## Calculated density, mean nearest-neighbour distance and formation energy of crystals that contain indium

Calculations with r2SCAN in VASP gave the density, mean nearest-neighbour distance and formation energy of 14 crystals that contain indium. The table shows the results. The column for mean atomic mass does not come from the calculations. It is taken from the formula.

```
crystal              density (g/cm³)  mean atomic mass (u)  mean nearest-neighbour distance (Å)  formation energy (eV/atom)
GaInSbAs (Cm)                  5.506                    95                                 2.57                       −0.27
AlIn2BN4 (Cm)                  5.822                    40                                 1.79                       −0.40
AlIn4N5 (R3m)                  6.338                    56                                 2.07                       −0.34
Sr2VInO6 (P4/mmm)              5.638                    44                                 2.10                       −2.63
Ca4InBi (P4mm)                 3.951                    81                                 3.25                       −0.63
In4Cu2AsPSe4 (C222)            5.484                    84                                 2.50                       −0.50
AlIn3O6 (R32)                  6.667                    47                                 2.01                       −2.19
CaZrIn2O6 (R32)                5.809                    46                                 2.07                       −2.49
Al5In3As4P4 (P1)               3.989                    56                                 2.43                       −0.55
Ga2InAsP2 (P3m1)               4.724                    65                                 2.42                       −0.40
GaInBi2 (R-3m)                 8.817                   151                                 3.01                        0.10
LiInS2 (R-3m)                  4.126                    46                                 2.64                       −1.11
InBiSb (P6_3/mmc)              8.319                   149                                 3.19                        0.12
AlGa2InSb3P (Pm)               4.984                    85                                 2.55                       −0.24
```

The formation energy ranges from −2.63 eV/atom for Sr2VInO6 to 0.12 eV/atom for InBiSb. There is a trend between the formation energy and the mean atomic mass. Crystals with a higher formation energy mostly show a higher mean atomic mass. AlIn2BN4 and AlIn3O6 break the pattern. The formation energy is −0.40 eV/atom for AlIn2BN4 and −2.19 eV/atom for AlIn3O6. The mean atomic mass is 40 u for AlIn2BN4 and 47 u for AlIn3O6, so that of AlIn2BN4 is lower. AlIn4N5 likewise goes against the tendency when set beside In4Cu2AsPSe4. Its formation energy of −0.34 eV/atom exceeds the −0.50 eV/atom of In4Cu2AsPSe4. However, the mean atomic mass of AlIn4N5 is lower: 56 u, against 84 u for In4Cu2AsPSe4. A mean formation energy of −2.44 eV/atom holds for the 3 crystals that contain oxygen. The other crystals have a mean formation energy of −0.38 eV/atom.

Some of these crystals exist only on paper. Calculations of this kind do not show which of them can be made.